For 13 crystals of space group Amm2, the density and mean nearest-neighbour distance were calculated at the PET-OMat-S level using UPET. The results are collected in the following table.

```
crystal        density (g/cm³)  mean nearest-neighbour distance (Å)
Mg14ZnIn                 2.428                                 3.12
Si4GeC3                  3.570                                 1.97
Ca2Mg2ScHfGe4            5.023                                 2.74
AlGa2InSb4               5.034                                 2.72
Zn2CdSnO4                5.548                                 2.07
Ba2TiSnO6                6.285                                 2.15
CoNi2B3                  7.267                                 1.95
Cr3Fe3Ge2                7.924                                 2.49
TaNb4CN4                 9.201                                 2.24
Fe2CoNi8Pt              10.140                                 2.47
Mn3CuAu2Sn2             10.489                                 2.81
Pd4Pt2Si3               11.343                                 2.46
Mn3Pt2Re3               16.985                                 2.55
```

Of all entries, Mg14ZnIn has the largest mean nearest-neighbour distance (3.12 Å) and CoNi2B3 the smallest (1.95 Å). Within this set, the density does not follow the mean nearest-neighbour distance in any clear way.

Calculations of this type do not establish that all of these crystals can be made, and some have never been more than a model.